Here are 11 crystals of four elements. The mean nearest-neighbour distance, effective electron mass and band gap in each row come from r2SCAN calculations run in the unnamed code.

| crystal | structure | mean nearest-neighbour distance (Å) | electron mass (mₑ) | band gap (eV) |
|---|---|---|---|---|
| NbMnAlCo | F-43m | 2.56 | 1.004 | 0.429 |
| K4HfCO6 | Imm2 | 1.94 | 0.568 | 3.825 |
| AlInAg2Te4 | P222_1 | 2.72 | 0.111 | 1.037 |
| In6SbAsP4 | C222 | 2.60 | 0.041 | 0.469 |
| La2YAl3O9 | P-3m1 | 2.03 | 0.531 | 3.772 |
| Cs2Pb2I3Br3 | Pmmm | 3.28 | 0.187 | 1.642 |
| TaNbAg2O6 | R-3 | 2.08 | 0.476 | 1.890 |
| MgGeSn2O6 | R3 | 2.07 | 0.751 | 2.370 |
| LaNbPb2O6 | Pmm2 | 2.08 | 0.411 | 2.197 |
| GaCuSeS | Cc | 2.32 | 0.126 | 0.903 |
| Ga6Sb2AsP3 | Pm | 2.42 | 0.084 | 0.539 |

Crystals with a larger mean nearest-neighbour distance mostly have a smaller band gap. NbMnAlCo and Cs2Pb2I3Br3 are one counterexample. The mean nearest-neighbour distance of Cs2Pb2I3Br3 (3.28 Å) is larger than that of NbMnAlCo (2.56 Å), but the band gap of Cs2Pb2I3Br3 (1.642 eV) is larger than that of NbMnAlCo (0.429 eV). The band gap ranges from 0.429 eV for NbMnAlCo up to 3.825 eV for K4HfCO6.